The table below lists the densities of 10 crystals that contain platinum, which I calculated with PET-OMAD-S in UPET. Mean atomic mass is fixed by the formula, so it is not a result of these calculations.

| crystal | structure | mean atomic mass (u) | density (g/cm³) |
|---|---|---|---|
| Li2CdPt | F-43m | 80.34 | 8.56 |
| Al3CuPtIr | Pmmm | 88.63 | 9.18 |
| Al3Pt2 | P-3m1 | 94.22 | 9.87 |
| PdPt3SiGe3 | Pm | 117.20 | 12.35 |
| AgPtRu3 | R3m | 121.23 | 14.07 |
| GaInPt | half-Heusler | 126.54 | 10.72 |
| Al3Pt5 | Cmmm | 132.04 | 15.25 |
| PtSb2 | P-3m1 | 146.20 | 10.40 |
| Pt5Rh3 | I4/mmm | 160.52 | 18.51 |
| Pt6RhIr | P-6m2 | 183.20 | 20.63 |

Crystals with a higher density tend to have a higher mean atomic mass as well, though not in every case. An example against the trend: AgPtRu3 has a higher density than PtSb2, 14.07 g/cm³ compared with 10.40 g/cm³, and still a lower mean atomic mass, 121.23 u compared with 146.20 u. Although the atoms of PtSb2 are heavier, it is less dense than AgPtRu3 because they take up more room, 23.334 Å³ per atom against 14.305 Å³. No crystal in the table exceeds Pt6RhIr in density (20.63 g/cm³), and none falls below Li2CdPt (8.56 g/cm³).